This table holds change in volume per atom and distance to the site's neighbours for 17 point defects in crystals that contain tin, all calculated in VASP 6.6.1 at the PBEsol level.

```
crystal     crystal structure                      defect  change in volume (%)  mean distance to neighbours (Å)
SnPbTeSe                  R3m                      25% Bi                -0.110                            3.107
SiGeSn2                 P-4m2                    12.5% Sb                 1.968                            2.844
Si3Ge2SnC2               P3m1  Sb-doped, cell of 32 atoms                 0.750                            2.200
Si2Sn                    P3m1                    4.17% Al                 0.423                            2.555
Si5Sn3                   P3m1                        5% P                -0.248                            2.474
Si4GeSn3                P-43m                    6.25% Ga                 0.310                            2.561
SrSnO3                   Imma                    16.7% Cl                18.555                            2.677
GeSn              zinc blende  Sb-doped, cell of 32 atoms                 0.986                            2.695
SnO2                 P4_2/mnm   Y-doped, cell of 24 atoms                 3.365                            2.205
Sn2SeS                   R-3m                      25% Cl                 1.019                            3.023
SnSe                rock salt                    6.25% Bi                 0.467                            2.983
In2AuSn2                 Aea2                      25% Zn                -0.078                            2.835
Si5Sn7                   P3m1                    4.76% Al                -1.161                            2.603
ZnSnSe2                    Pm  Al-doped, cell of 32 atoms                -0.263                            3.134
SnPb3S4                P4/mmm                      25% Bi                 7.265                            3.052
SnC                    P6_3mc                     6.25% B                 0.850                            2.203
CdSnO3                   Pnma  Cu-doped, cell of 40 atoms                -0.619                            2.594
```

Distance to the site's neighbours and change in volume per atom show no clear relation in this table.